### Table of crystals that contain oxygen with band gap, formation energy, mean nearest-neighbour distance and maximum atomic spin moment

The table lists the band gap, formation energy, mean nearest-neighbour distance and maximum atomic spin moment of 9 crystals that contain oxygen. All values were calculated with r2SCAN in VASP 6.6.1.

| crystal | structure | band gap (eV) | formation energy (eV/atom) | mean nearest-neighbour distance (Å) | max. spin moment of an atom (μB) |
|---|---|---|---|---|---|
| BaNi4O8 | R-3m | 0.0 | -1.392 | 1.95 | 1.6 |
| MgFe3O4 | Pm-3m | 0.0 | -1.673 | 2.13 | 3.7 |
| SrMn3O4 | P4/mmm | 0.0 | -2.060 | 2.04 | 3.9 |
| NbVSn2O8 | Immm | 0.5 | -2.369 | 2.00 | 1.8 |
| Ca2Mn3O8 | C2/m | 1.9 | -2.545 | 1.94 | 2.9 |
| Ba2TaRuO6 | P4/mmm | 0.0 | -2.752 | 2.16 | 0.8 |
| TiV3O8 | Immm | 0.0 | -2.819 | 1.92 | 1.1 |
| Hf2TiVO8 | Imm2 | 0.3 | -3.403 | 1.96 | 1.0 |
| Hf3VO8 | Cm | 1.2 | -3.536 | 1.93 | 1.0 |

BaNi4O8 has the highest formation energy, with -1.392 eV/atom. Hf3VO8 has the lowest, with -3.536 eV/atom. Crystals with a larger maximum atomic spin moment mostly have a higher formation energy as well. Compare SrMn3O4 with BaNi4O8. SrMn3O4 has a maximum atomic spin moment of 3.9 μB, BaNi4O8 one of 1.6 μB. Still, SrMn3O4 has a lower formation energy, with -2.060 eV/atom against -1.392 eV/atom.